Crystals that contain hafnium: minimum direct gaps

Tabulated are calculated minimum direct gaps (G0W0@PBE, VASP) for 10 crystals that contain hafnium. Before these calculations, each structure was relaxed with PBE. Unlike the other columns, the mean atomic mass is fixed by the formula alone.

```
crystal             mean atomic mass (u)  minimum direct gap (eV)
Li2HfN2 (P-3m1)                       44                     3.61
SrHfMoO6 (F-43m)                      51                     2.25
Sr2HfGeO6 (Fm-3m)                     52                     5.94
ZrHfO4 (Pmmn)                         56                     5.79
ZrHf3O8 (P-43m)                       63                     5.77
Hf3SnO8 (P4/mmm)                      65                     2.77
HfO2 (I4_1/amd)                       70                     6.57
ZrHfPb2O6 (P4mm)                      78                     2.68
ZrHfPb2O6 (R3m)                       78                     3.64
Hf2NiPtGe2 (P-4m2)                   126                     1.08
```

The minimum direct gap appears unrelated to the mean atomic mass within this set. HfO2 has the largest minimum direct gap (6.57 eV), Hf2NiPtGe2 the smallest (1.08 eV).

Calculations of this kind cannot confirm that every crystal here can be made. Some exist only on paper.